# Computed ionisation energy, minimum direct gap and electron affinity for a set of films that contain oxygen

Here we compare 9 films that contain oxygen in terms of their ionisation energy, minimum direct gap and electron affinity. The values were computed with PBEsol, using VASP.

| crystal | crystal structure | film | ionisation energy (eV) | minimum direct gap (eV) | electron affinity (eV) |
|---|---|---|---|---|---|
| Ba2ZrO4(001) | I4/mmm | 20.2 Å | 3.85 | 3.12 | 0.9 |
| YNbO4(001) | P2_1 | 5.3 Å | 3.62 | 2.66 | 1.2 |
| ZrO2(100) | P4_2/nmc | 14.3 Å | 5.77 | 3.45 | 2.3 |
| HfTiO4(100) | – | 12 Å, O at the surface | 7.26 | 3.53 | 3.8 |
| TiO2(100) | P2_1/c | 4.7 Å | 7.66 | 2.57 | 5.3 |
| Cd2As2O7(110) | – | 11 Å, O at the surface | 7.30 | 2.19 | 5.4 |
| MgSnO3(11-20) | R-3 | 7.9 Å | 6.81 | 1.39 | 5.4 |
| In2O3(001) | C2/m | 19.8 Å | 6.55 | 0.80 | 5.8 |
| GeO2(001) | P4_12_12 | 5.4 Å | 8.09 | 2.20 | 5.9 |

The minimum direct gap is largest for HfTiO4(100) (3.53 eV) and smallest for In2O3(001) (0.80 eV). Crystals with a larger minimum direct gap mostly show a smaller electron affinity, even if a few do not follow this pattern. The tendency breaks down for HfTiO4(100) and Ba2ZrO4(001): HfTiO4(100) has the larger minimum direct gap of the two (3.53 eV against 3.12 eV), yet its electron affinity (3.8 eV) is larger than that of Ba2ZrO4(001) (0.9 eV).